### Volume per atom and density across crystals that contain sulfur

We ran PBE calculations in VASP on 9 crystals that contain sulfur, and the table shows the resulting volume per atom and density.

| crystal | structure | volume per atom (Å³) | density (g/cm³) |
|---|---|---|---|
| SnPb3SeS3 | Pm-3m | 27.447 | 6.9 |
| BaFe2S4 | I4/m | 22.101 | 4.0 |
| ScGaS3 | R3c | 20.395 | 3.4 |
| LiInCuS3 | Imm2 | 19.255 | 4.0 |
| Ag2SiPbS4 | C2/m | 22.151 | 5.4 |
| HfS2O6 | Pa-3 | 16.460 | 3.8 |
| Hg6PbS7 | R3m | 28.202 | 6.9 |
| CaAl2S4 | spinel | 21.292 | 2.5 |
| NaLuS2 | R-3m | 22.049 | 4.9 |

Splitting the table helps here: the 3 crystals that contain lead reach a mean density of 6.4 g/cm³, and the remaining ones 3.8 g/cm³. On the whole, the volume per atom follows the density: where the density is higher, the volume per atom tends to be larger too. One exception to this is LiInCuS3, which has a higher density than CaAl2S4 (4.0 g/cm³ against 2.5 g/cm³), yet its volume per atom of 19.255 Å³ is smaller than the 21.292 Å³ of CaAl2S4. To get the density, we divide the mean atomic mass by the volume per atom. If the mass is given in u and the volume in Å³, a factor of 1.6605 converts the result to g/cm³. Measured volumes are usually slightly smaller than those from PBE, so the calculated densities tend to be slightly too low.